**Crystals with the fluorite structure: lattice parameter a, Poisson's ratio, bulk modulus and minimum optical phonon frequency**

Here are lattice parameter a, Poisson's ratio, bulk modulus and minimum optical phonon frequency for 11 crystals with the fluorite structure. Every value was calculated with PET-OMAD-S, using UPET.

| crystal | a (Å) | Poisson's ratio | bulk modulus (GPa) | min. optical phonon at Γ (cm⁻¹) |
|---|---|---|---|---|
| SrH2 | 5.79 | 0.2448 | 36.48 | 631 |
| ScH2 | 4.72 | 0.2467 | 95.62 | 1045 |
| SrCl2 | 6.91 | 0.3249 | 36.57 | 139 |
| SrI2 | 7.90 | 0.3395 | 22.42 | 80 |
| NiSi2 | 5.39 | 0.3564 | 155.39 | 313 |
| PbF2 | 5.90 | 0.3710 | 67.63 | 105 |
| VH2 | 4.16 | 0.3812 | 166.81 | 1238 |
| PdSn2 | 6.44 | 0.4224 | 87.33 | 130 |
| PdGe2 | 5.98 | 0.4682 | 106.79 | 156 |
| PdSi2 | 5.75 | 0.4798 | 134.37 | 253 |
| NiCu2 | 5.40 | 0.4811 | 133.97 | 188 |

The highest bulk modulus in the table belongs to VH2 at 166.81 GPa, and the lowest to SrI2 at 22.42 GPa. There is a tendency for bulk modulus and lattice parameter a to move in opposite directions: where the bulk modulus is higher, the lattice parameter a is usually smaller.

An exception shows up with PdSn2, whose bulk modulus of 87.33 GPa is higher than that of SrH2 (36.48 GPa). Its lattice parameter a, 6.44 Å, is nonetheless larger than the 5.79 Å of SrH2. Each heavier member of the group gives a smaller value of bulk modulus: PdSi2 134.37 GPa, PdGe2 106.79 GPa, PdSn2 87.33 GPa. Splitting the table, the 3 crystals that contain strontium average 31.82 GPa in bulk modulus, and the others 118.49 GPa.